# A table of crystals that contain nitrogen with their bulk modulus, density and Young's modulus

In the table, 18 crystals that contain nitrogen appear with their bulk modulus, density and Young's modulus. Each value was calculated with SevenNet-l3i5 in SevenNet. The calculations said nothing about whether every one of these crystals can be synthesised. Some are known only as predictions.

| crystal | bulk modulus (GPa) | density (g/cm³) | Young's modulus (GPa) |
|---|---|---|---|
| GeCN2O (Cc) | 107.3 | 4.3 | 210.1 |
| YSc2N3 (Immm) | 179.6 | 4.8 | 295.7 |
| Al3GaIn2As3N3 (Cm) | 81.8 | 4.8 | 69.0 |
| Sc2AlGa3N6 (C2/m) | 197.3 | 5.6 | 236.8 |
| AlGaIn3N5 (Cm) | 145.4 | 6.1 | 166.9 |
| YSc2In2N5 (Cmmm) | 166.4 | 6.2 | 237.8 |
| GeSn2N4 (I-42d) | 137.6 | 6.7 | 165.7 |
| La4B2NO4 (Cm) | 114.3 | 6.8 | 121.8 |
| Nb2VCN2 (I4mm) | 262.4 | 7.3 | 302.6 |
| NbMoN2 (P3m1) | 321.5 | 8.4 | 312.4 |
| HfCr2CN2 (I4/mmm) | 274.1 | 8.7 | 348.0 |
| Hf3Ti5N8 (P-4m2) | 262.5 | 8.8 | 336.2 |
| HfV2MoN4 (P2/m) | 258.1 | 9.0 | 269.6 |
| ZrHfN2 (Cm) | 252.5 | 10.3 | 317.1 |
| ZrHf3N2 (Cc) | 176.0 | 11.5 | 154.6 |
| ZrHf3N2 (Amm2) | 176.1 | 11.5 | 155.2 |
| WMoN2 (Pmma) | 348.4 | 12.5 | 350.6 |
| Hf4CN3 (Pmmm) | 245.2 | 13.4 | 330.1 |

In this set, the bulk modulus ranged from 81.8 GPa for Al3GaIn2As3N3 to 348.4 GPa for WMoN2. As a rule, though not without exceptions, the crystals with the higher Young's modulus were also those with the higher bulk modulus. This did not hold for GeCN2O and ZrHf3N2 (Cc). Although the Young's modulus was higher for GeCN2O (210.1 GPa) than for ZrHf3N2 (Cc) (154.6 GPa), the bulk modulus of GeCN2O (107.3 GPa) was lower than that of ZrHf3N2 (Cc) (176.0 GPa). Another departure appeared when Hf4CN3 was compared with Nb2VCN2. Although Hf4CN3 had a higher Young's modulus (330.1 GPa versus 302.6 GPa), the bulk modulus we obtained for it, 245.2 GPa, was lower than that of Nb2VCN2, which was 262.4 GPa. The 3 crystals that contain molybdenum had a mean bulk modulus of 309.3 GPa, against 185.2 GPa for the rest.